Each of the 7 sheets that contain tellurium below appears with its work function, energy above the bulk and density of states near the Fermi level, computed with rev-vdW-DF2 in Quantum ESPRESSO 7.5.

```
crystal           form  work function (eV)  energy above the bulk (J/m²)  DOS within 0.2 eV of the Fermi level (states/eV per atom)
HfTe2         2 layers               4.923                          0.37                                                       0.27
Ni2SbTe2      3 layers               4.889                          0.56                                                       0.53
TiTe2         5 layers               5.065                          0.45                                                       0.49
Ti2PTe2   single layer               5.115                          0.38                                                       0.48
NbWTe4        2 layers               5.218                          0.39                                                       0.59
PtTe          4 layers               4.800                          0.65                                                       0.49
Ga2TeSe2      2 layers               5.497                          0.30                                                       0.30
```

In general, a larger work function goes with a lower energy above the bulk in this table, though not in every case. Compared with HfTe2, NbWTe4 has the larger work function (5.218 eV against 4.923 eV), but its energy above the bulk, 0.39 J/m², is higher than the 0.37 J/m² of HfTe2. Among these crystals, the highest energy above the bulk belongs to PtTe, at 0.65 J/m², and the lowest to Ga2TeSe2, at 0.30 J/m².